Point defects in crystals that contain germanium: maximum gap near the Fermi level, substitution energy and distance to the site's neighbours

This table covers maximum gap near the Fermi level, substitution energy and distance to the site's neighbours for 7 point defects in crystals that contain germanium. The numbers come from calculations. They were run in GPAW with PBEsol.

```
crystal   crystal structure                             defect  max. gap near the Fermi level (eV)  substitution energy (eV)  mean distance to neighbours (Å)
Si5Ge                 I-4m2          B-doped, cell of 30 atoms                               0.367                     0.851                           2.0840
Ge2PBr                    –   I-doped, sheet, cell of 32 atoms                               1.098                     0.317                           2.8580
SiGe                  I-4m2         Al-doped, cell of 30 atoms                               0.355                     0.640                           2.4538
GeBi2Te4                  –  Cd-doped, sheet, cell of 28 atoms                               0.630                     0.107                           3.0411
SiGe2                 I-4m2         Sb-doped, cell of 30 atoms                               0.452                     0.880                           2.6315
Si7Ge                 I-42m         Sb-doped, cell of 32 atoms                               0.355                     0.859                           2.5652
K3LiGe4                Pnma         Na-doped, cell of 32 atoms                               0.968                     0.416                           3.7828
```

- Among these crystals, Na-doped K3LiGe4 has the largest distance to the site's neighbours. B-doped Si5Ge has the smallest one.
- Compare the maximum gap near the Fermi level with the distance to the site's neighbours. Crystals with a larger maximum gap near the Fermi level mostly have a larger distance to the site's neighbours too. This is a tendency, not a rule.
- Not every pair fits. B-doped Si5Ge has the larger maximum gap near the Fermi level, 0.367 eV compared with 0.355 eV for Sb-doped Si7Ge. Its distance to the site's neighbours, 2.0840 Å, is smaller than the 2.5652 Å of Sb-doped Si7Ge.
- Consider the crystals that contain silicon. There are 4 of them. On average their distance to the site's neighbours is 2.4336 Å, against 3.2273 Å for the others.

Defects are treated as neutral. Any atom added or removed is exchanged with its pure element.